**Calculated maximum zone-centre phonon frequency without LO shift and mean nearest-neighbour distance of crystals that contain zirconium**

The table below lists the maximum zone-centre phonon frequency without LO shift and mean nearest-neighbour distance of 14 crystals that contain zirconium, all calculated with SevenNet-l3i5 in SevenNet.

```
crystal            max. phonon at Γ, no LO shift (cm⁻¹)  mean nearest-neighbour distance (Å)
ZrN (NiAs type)                                  735.76                                2.342
ZrTi2Pb3O9 (P4mm)                                895.39                                2.042
LiZrNbAg (Pmm2)                                  390.49                                2.698
Zr2HfSiO8 (Pmmm)                                 860.30                                1.984
ZrVPb2S6 (P-3m1)                                 365.32                                2.515
ZrSiO4 (I-4m2)                                   759.65                                1.850
ZrSe2 (P4_2/nmc)                                 217.55                                2.717
Mg2ZrTiO6 (Fm-3m)                                926.90                                2.119
CaSc2ZrO6 (R32)                                  685.20                                2.053
ZrTiMn2O6 (R3)                                   631.19                                2.011
ZrS2 (P4_2/nmc)                                  357.66                                2.581
ZrTi4N5 (Immm)                                   576.15                                2.131
ZrMoH2O6 (R-3)                                  1322.36                                1.568
Zr3NbO8 (Amm2)                                   634.24                                2.082
```

For the maximum zone-centre phonon frequency without LO shift, the extremes are ZrMoH2O6 (1322.36 cm⁻¹) and ZrSe2 (217.55 cm⁻¹), the former being the highest and the latter the lowest. There is a tendency, rather than a strict rule, for a higher maximum zone-centre phonon frequency without LO shift to accompany a smaller mean nearest-neighbour distance. One case running against this is Mg2ZrTiO6, whose maximum zone-centre phonon frequency without LO shift (926.90 cm⁻¹) exceeds that of ZrTiMn2O6 (631.19 cm⁻¹) while its mean nearest-neighbour distance (2.119 Å) is larger than that of ZrTiMn2O6 (2.011 Å). If we separate out the 8 crystals that contain oxygen, their mean maximum zone-centre phonon frequency without LO shift comes to 839.40 cm⁻¹, compared with 440.49 cm⁻¹ for the rest.